### Calculated minimum direct gaps of crystals that contain calcium

For this report I calculated the minimum direct gaps of 7 crystals that contain calcium, using PBE+D3 in VASP, and the results are gathered in the table below. Prior to the calculations reported here, each structure was relaxed with PBE. The column for mean atomic mass follows from the formula alone and did not need any calculation.

| crystal | structure | minimum direct gap (eV) | mean atomic mass (u) |
|---|---|---|---|
| Ca2In2O5 | Ima2 | 1.0 | 43 |
| CaPbO2 | Pmma | 1.5 | 70 |
| SrCaNCl | R3m | 2.1 | 44 |
| CaMgS2 | R-3m | 3.5 | 32 |
| CaGaGeH | P3m1 | 0.8 | 46 |
| CaF2 | fluorite | 7.4 | 26 |
| CaClF | P6_3/mmc | 5.5 | 32 |

There is a general tendency for the minimum direct gap to be smaller where the mean atomic mass is higher. CaPbO2 and Ca2In2O5 are a case where the tendency fails, since CaPbO2 has the higher mean atomic mass (70 u compared with 43 u) but a minimum direct gap that is larger (1.5 eV compared with 1.0 eV). CaF2 comes out with the largest minimum direct gap in the table, 7.4 eV, whilst CaGaGeH has the smallest minimum direct gap, 0.8 eV.